## Minimum direct gap, mean nearest-neighbour distance and density of crystals of space group Cm that contain tellurium

We calculated the minimum direct gap, mean nearest-neighbour distance and density of 18 crystals of space group Cm that contain tellurium at the PBEsol level with VASP 6.6.1. The values are listed in the table below.

| crystal | minimum direct gap (eV) | mean nearest-neighbour distance (Å) | density (g/cm³) |
|---|---|---|---|
| Hg3PbTe2Se2 | 0.38 | 2.711 | 7.7 |
| Ta2BiPTe4O4 | 0.24 | 2.211 | 7.2 |
| Ge2Bi2Te5 | 0.33 | 2.873 | 7.1 |
| Zn2CdHgTe4 | 0.39 | 2.675 | 6.4 |
| Ag2HgSiTe3O | 0.43 | 2.284 | 6.4 |
| Zn3Cd4Te6Se | 0.71 | 2.643 | 5.8 |
| Cd3Te2Se | 0.47 | 2.724 | 5.8 |
| Cd6TeSe5 | 0.31 | 2.649 | 5.7 |
| Zn4Te3O | 0.92 | 2.295 | 5.6 |
| Sc3SbTe5Se | 0.52 | 2.821 | 5.6 |
| Ga4Te2SeS | 0.75 | 2.542 | 5.6 |
| Zn3CdTeSe3 | 0.31 | 2.506 | 5.6 |
| Mg2CdHgTe4 | 0.95 | 2.793 | 5.3 |
| Li2HgSiTe3S | 0.71 | 2.421 | 5.1 |
| Mg2ZnCdTe4 | 1.38 | 2.713 | 4.8 |
| Mg5HgTe2Se3S | 1.33 | 2.583 | 4.2 |
| Mg4Te2SeS | 1.51 | 2.567 | 3.4 |
| Ca4TeSe3 | 2.51 | 2.839 | 3.0 |

The density and the minimum direct gap are inversely correlated in this set: a higher density is mostly accompanied by a smaller minimum direct gap. Ag2HgSiTe3O and Zn3CdTeSe3 depart from this trend: Ag2HgSiTe3O has the higher density (6.4 g/cm³ against 5.6 g/cm³), yet its minimum direct gap is larger (0.43 eV against 0.31 eV). The mean density is 4.4 g/cm³ for the 4 crystals that contain magnesium and 5.9 g/cm³ for those that do not.